I computed the Fermi velocity and density of states near the Fermi level for 11 crystals that contain copper with r2SCAN+rVV10, using VASP, and collect the results in the following table. I did not relax the structures again, as this had been done beforehand with r2SCAN. The column of mean atomic mass needs no calculation, since the formula determines it.

<table>
<tr><th>crystal</th><th>mean Fermi velocity (×10⁵ m/s)</th><th>mean atomic mass (u)</th><th>DOS within 0.2 eV of the Fermi level (states/eV per atom)</th></tr>
<tr><td>ZnCuO2 (P3m1)</td><td>2.21</td><td>40.2</td><td>0.666</td></tr>
<tr><td>CdCuSe2 (R3m)</td><td>4.06</td><td>83.5</td><td>0.566</td></tr>
<tr><td>Ni2CuSn (F-43m)</td><td>6.43</td><td>74.9</td><td>0.534</td></tr>
<tr><td>Ni2CuSi (Heusler)</td><td>6.33</td><td>52.3</td><td>0.496</td></tr>
<tr><td>CuAu2Bi (Heusler)</td><td>8.49</td><td>166.6</td><td>0.484</td></tr>
<tr><td>ZnCuTe2 (P3m1)</td><td>4.77</td><td>96.0</td><td>0.478</td></tr>
<tr><td>CoCu3 (Cu3Au type)</td><td>5.16</td><td>62.4</td><td>0.423</td></tr>
<tr><td>ZnCuTeS (R3m)</td><td>4.79</td><td>72.1</td><td>0.389</td></tr>
<tr><td>Cu2Ge (antifluorite)</td><td>10.78</td><td>66.6</td><td>0.368</td></tr>
<tr><td>Al3Cu (Cu3Au type)</td><td>13.10</td><td>36.1</td><td>0.340</td></tr>
<tr><td>CuAu2Sn (Heusler)</td><td>9.73</td><td>144.0</td><td>0.257</td></tr>
</table>

In most cases, the crystal with the higher Fermi velocity has the lower density of states near the Fermi level. One counterexample is Ni2CuSn compared with ZnCuTe2. Its Fermi velocity is higher (6.43 ×10⁵ m/s versus 4.77 ×10⁵ m/s), while its density of states near the Fermi level is higher (0.534 states/eV per atom versus 0.478 states/eV per atom). Among these crystals, the density of states near the Fermi level of ZnCuO2 is highest, at 0.666 states/eV per atom, while that of CuAu2Sn is lowest, at 0.257 states/eV per atom.